**Density, Fermi velocity, volume per atom and density of states near the Fermi level of crystals with the half-Heusler structure**

Below are the density, Fermi velocity, volume per atom and density of states near the Fermi level of 6 crystals with the half-Heusler structure. We calculated them with PBE, using VASP 6.6.1.

| crystal | density (g/cm³) | mean Fermi velocity (×10⁵ m/s) | volume per atom (Å³) | DOS within 0.2 eV of the Fermi level (states/eV per atom) |
|---|---|---|---|---|
| TaCoSb | 11.3 | 2.8 | 17.70 | 1.087 |
| PtGeAs | 9.9 | 7.6 | 19.11 | 0.482 |
| GaInPt | 10.2 | 10.0 | 20.53 | 0.418 |
| LiMgAl | 1.6 | 8.9 | 20.79 | 0.500 |
| LiMgBi | 5.7 | 6.4 | 23.50 | 0.266 |
| KInPd | 4.9 | 4.9 | 29.14 | 0.531 |

The volume per atom ranges from 17.70 Å³ for TaCoSb to 29.14 Å³ for KInPd. Crystals with a larger volume per atom tend to have a lower density. The rule is not strict. Compare GaInPt and PtGeAs. GaInPt has the larger volume per atom, 20.53 Å³ against 19.11 Å³. But its density, 10.2 g/cm³, is higher than the 9.9 g/cm³ of PtGeAs. Compare GaInPt with PtGeAs. The first has more volume per atom but the higher density. The whole reason is its heavier atoms: 126.5 u on average, against 114.2 u. Density is mean atomic mass over volume per atom. GaInPt and LiMgAl have almost the same volume per atom: 20.53 Å³ and 20.79 Å³. Their density differs clearly, 10.2 g/cm³ against 1.6 g/cm³.